Calculated with SevenNet-0 in SevenNet: surface energy and mean nearest-neighbour distance for 9 films that contain bismuth.

```
crystal           crystal structure    film  surface energy (J/m²)  mean nearest-neighbour distance (Å)
CsBiF6(11-20)                   R-3  12.4 Å                  0.047                                2.189
TlBiTe2(10-10)                 R-3m   5.3 Å                  0.154                                3.072
RbBiO2(001)                    C2/c   5.0 Å                  0.250                                2.254
BiPO4(001)                     Cmcm  14.4 Å                  0.302                                1.685
Al2InBi2As(010)                  Cm   4.5 Å                  0.308                                2.574
CuBiSeO(100)                 P4/nmm   5.8 Å                  0.404                                2.304
TaBiO4(110)                I4_1/amd  10.5 Å                  0.568                                1.936
MgTiBi2O6(11-20)                R-3  11.3 Å                  0.703                                2.029
HfPtBi(110)                    I4mm   7.2 Å                  0.758                                2.780
```

- HfPtBi(110) has the highest surface energy at 0.758 J/m². CsBiF6(11-20) has the lowest surface energy at 0.047 J/m².
- In this set, mean nearest-neighbour distance does not follow surface energy in any clear way.
- BiPO4(001) and Al2InBi2As(010) have nearly equal surface energy (0.302 J/m², 0.308 J/m²) but clearly different mean nearest-neighbour distance (1.685 Å, 2.574 Å).